# Calculated density and volume per atom for crystals of two elements

The table below lists the density and volume per atom of 8 crystals of two elements, all calculated with BP86+D3(BJ) in GPAW 26.7.0.

| crystal | structure | density (g/cm³) | volume per atom (Å³) |
|---|---|---|---|
| SbAs | R3m | 6.882 | 23.7 |
| GaAs | wurtzite | 5.400 | 22.2 |
| HfS2 | CdI2 type | 6.711 | 20.0 |
| TiSe2 | CdI2 type | 6.005 | 19.0 |
| ZnS | wurtzite | 4.331 | 18.7 |
| MoS2 | P6_3/mmc | 5.486 | 16.1 |
| GaN | wurtzite | 5.957 | 11.7 |
| CoO | zinc blende | 6.017 | 10.3 |

Looking at the density, the two ends are SbAs (6.882 g/cm³) and ZnS (4.331 g/cm³). For these crystals, the density does not follow the volume per atom in any obvious way.

We use the relation that density equals mean atomic mass over volume per atom. If the mass is in u and the volume in Å³, the factor 1.6605 turns the result into g/cm³. The volume per atom is almost the same for TiSe2 (19.0 Å³) and ZnS (18.7 Å³), while the density differs clearly: 6.005 g/cm³ against 4.331 g/cm³.